# Table of minimum direct gap and ionisation energy for sheets that contain tellurium

For 9 sheets that contain tellurium, the minimum direct gap and ionisation energy given here come from r2SCAN+rVV10 calculations run in VASP 6.6.1. The crystal structures were relaxed beforehand with PBE+D3(BJ).

| crystal | form | minimum direct gap (eV) | ionisation energy (eV) |
|---|---|---|---|
| Bi2TeSe2 | 2 layers | 0.97 | 5.73 |
| Sc2Te3 | 3 layers | 1.26 | 5.49 |
| Bi5SbTe8Se | single layer | 1.34 | 5.41 |
| Bi2Sb2Te5Se | single layer | 1.17 | 5.32 |
| Hf2TeSe3 | single layer | 0.24 | 5.31 |
| InTe | 2 layers | 1.46 | 5.28 |
| Sb2TeSe2 | 2 layers | 0.61 | 5.20 |
| MoTe2 | parallel, Te over Te | 1.26 | 4.99 |
| Sb2Te3 | 2 layers | 0.50 | 4.73 |

No clear link between minimum direct gap and ionisation energy appears among these crystals. InTe has the largest minimum direct gap in the table (1.46 eV), and Hf2TeSe3 has the smallest minimum direct gap (0.24 eV).